**Computed ionisation energy and mean nearest-neighbour distance of single layers**

I ran r2SCAN+rVV10 calculations in VASP for 17 single layers, and the table gives their ionisation energy and mean nearest-neighbour distance.

| crystal | ionisation energy (eV) | mean nearest-neighbour distance (Å) |
|---|---|---|
| GeBiSbTe4 | 5.12 | 2.983 |
| Ge2Bi2Se5 | 5.62 | 2.825 |
| InTe | 5.70 | 2.814 |
| Ge2Sb2Se5 | 5.31 | 2.787 |
| Sb4Se3S3 | 5.72 | 2.736 |
| WTe2 | 4.90 | 2.720 |
| Ge2Sb2S5 | 5.52 | 2.670 |
| ZrS2 | 6.79 | 2.567 |
| PtSe2 | 5.95 | 2.509 |
| ScTeCl | 7.26 | 2.451 |
| TlF | 6.09 | 2.422 |
| CrCl3 | 7.42 | 2.345 |
| GeO | 5.97 | 2.059 |
| AlN | 5.57 | 1.792 |
| BN | 6.04 | 1.444 |
| B2O3 | 7.46 | 1.366 |
| PdN2O6 | 7.33 | 1.336 |

The largest mean nearest-neighbour distance in the table belongs to GeBiSbTe4 (2.983 Å), the smallest to PdN2O6 (1.336 Å). Crystals with a higher ionisation energy mostly have a smaller mean nearest-neighbour distance. Against this trend, ZrS2 has a mean nearest-neighbour distance of 2.567 Å, which is larger than the 1.792 Å of AlN, although its ionisation energy of 6.79 eV is higher than the 5.57 eV of AlN. Ge2Bi2Se5 and AlN have nearly the same ionisation energy (5.62 eV and 5.57 eV) but clearly different values of the mean nearest-neighbour distance (2.825 Å and 1.792 Å).